# Table of defect formation energy and maximum shift of a host atom for point defects in crystals that contain fluorine

The table holds the defect formation energy and maximum shift of a host atom of 17 point defects in crystals that contain fluorine. All values are my own calculations with PET-OMat-S, run in UPET 0.3.1.

| crystal | crystal structure | defect | defect formation energy (eV) | max. shift of a host atom (Å) |
|---|---|---|---|---|
| AlF3 | ReO3 type | H interstitial, cell of 33 atoms | 2.52 | 0.013 |
| CaF2 | fluorite | Cu interstitial, cell of 25 atoms | 5.25 | 0.101 |
| RbF | rock salt | F vacancy, cell of 31 atoms | 0.48 | 0.104 |
| LiF | rock salt | Li vacancy, cell of 31 atoms | 6.23 | 0.106 |
| NaBiBr2F2 | P4mm | Na vacancy, +2% biaxial strain in the (001) plane, cell of 23 atoms | 3.95 | 0.122 |
| RhF3 | R-3c | F vacancy, cell of 31 atoms | 1.67 | 0.127 |
| BaZnAsF | P4/nmm | Zn vacancy, cell of 31 atoms | 1.76 | 0.157 |
| RbCdF3 | cubic perovskite | Cd vacancy, cell of 39 atoms | 6.66 | 0.223 |
| MgZnF4 | Cmmm | H interstitial, −2% biaxial strain in the (001) plane, cell of 25 atoms | 2.94 | 0.274 |
| BeF2 | P3_121 | F vacancy, cell of 26 atoms | 2.22 | 0.314 |
| Cs3AlF6 | Fm-3m | Al vacancy, cell of 39 atoms | 16.33 | 0.356 |
| Ta2F | Fmmm | F interstitial, cell of 37 atoms | -0.69 | 0.425 |
| ZnCdCu2F8 | Cccm | Cu vacancy (site 1 of 2), cell of 23 atoms | 4.25 | 0.501 |
| Na6S2ClO8F | Fm-3m | Na interstitial, cell of 37 atoms | 0.52 | 0.617 |
| KBiF6 | Ia-3 | Bi vacancy, cell of 31 atoms | 14.54 | 1.085 |
| Cs2NbF6 | P-3m1 | Cs interstitial, cell of 28 atoms | 1.32 | 1.475 |
| Na2BrF | R-3m | Na interstitial, cell of 53 atoms | 0.45 | 1.688 |

There is no clear tendency linking the maximum shift of a host atom to the defect formation energy among these crystals. The highest defect formation energy here belongs to the Al vacancy in Cs3AlF6, at 16.33 eV. At the other end is the F interstitial in Ta2F, with -0.69 eV. For the defect energies I assume neutral defects and atoms exchanged with the pure elements.